Worked example: shear modulus and bulk modulus of crystals of three elements

This exercise uses 14 crystals of three elements. Their shear modulus and bulk modulus come from calculations with SevenNet-l3i5+D3(BJ) in SevenNet 0.13.0. The mean atomic mass does not come from the calculations. It is found from the formula alone.

| crystal | shear modulus (GPa) | mean atomic mass (u) | bulk modulus (GPa) |
|---|---|---|---|
| Si4GeC5 (R3m) | 126 | 24.5 | 215 |
| Mg4ZnO5 (R-3m) | 95 | 24.3 | 154 |
| Sc3SbO6 (R3) | 54 | 35.3 | 121 |
| TiSnO3 (P4mm) | 37 | 42.9 | 68 |
| Ga3In4As7 (R3m) | 24 | 85.2 | 57 |
| AlNO4 (I-4) | 22 | 17.5 | 50 |
| NaSbSe2 (R-3m) | 20 | 75.7 | 41 |
| ZnSn5O6 (Pm) | 20 | 62.9 | 33 |
| LiGaSe2 (I-42d) | 15 | 58.7 | 39 |
| MgCdS2 (I-42d) | 15 | 50.2 | 58 |
| MgZnSe2 (R3m) | 15 | 61.9 | 53 |
| K3NaSe2 (P-4m2) | 6 | 49.7 | 20 |
| Ca2I3Br (P3m1) | 6 | 90.1 | 14 |
| Cs3Rb5O4 (Cm) | 4 | 74.2 | 12 |

There is a trend. A higher bulk modulus tends to go with a higher shear modulus. Not every pair follows the trend. Take MgCdS2 and AlNO4, with a bulk modulus of 58 GPa and 50 GPa. The shear modulus values are 15 GPa and 22 GPa. So the shear modulus of MgCdS2 is lower, against the trend. The tendency fails for MgZnSe2 and ZnSn5O6 too. For MgZnSe2, the bulk modulus is 53 GPa. For ZnSn5O6, it is 33 GPa. So MgZnSe2 has the higher bulk modulus. But the shear modulus of MgZnSe2 is 15 GPa, and that of ZnSn5O6 is 20 GPa. The shear modulus of MgZnSe2 is therefore lower.